Crystals that contain indium, calculated density, elastic constant C44, shear modulus and Poisson's ratio

For 10 crystals that contain indium, the density, elastic constant C44, shear modulus and Poisson's ratio were calculated with PBEsol, using VASP 6.6.1. The values are given in the table below.

| crystal | structure | density (g/cm³) | C44 (GPa) | shear modulus (GPa) | Poisson's ratio |
|---|---|---|---|---|---|
| Ga2InB2N5 | I-4m2 | 6.0 | 145.0 | 129 | 0.2619 |
| K2NaInF6 | Fm-3m | 3.5 | 16.9 | 23 | 0.2738 |
| Ga2InSbAs2 | I-4m2 | 5.5 | 41.0 | 32 | 0.2654 |
| YInAu2 | Heusler | 12.2 | 39.6 | 27 | 0.3850 |
| Mg2InAgSe4 | I-42m | 4.6 | 20.2 | 14 | 0.3709 |
| CsInS2 | R-3m | 4.9 | 23.1 | 22 | 0.2965 |
| ScInAu2 | Heusler | 12.3 | 59.6 | 29 | 0.3887 |
| TmInAu2 | Heusler | 13.8 | 31.5 | 22 | 0.3878 |
| Ga3InAs4 | P-4m2 | 5.4 | 46.2 | 37 | 0.2568 |
| NaInCd2Se4 | I-42m | 4.8 | 15.7 | 11 | 0.3779 |

For most entries, a higher density is accompanied by a higher elastic constant C44. This does not hold for TmInAu2 and Ga2InB2N5. The density of TmInAu2 is higher (13.8 g/cm³ against 6.0 g/cm³), but its elastic constant C44 is lower (31.5 GPa against 145.0 GPa).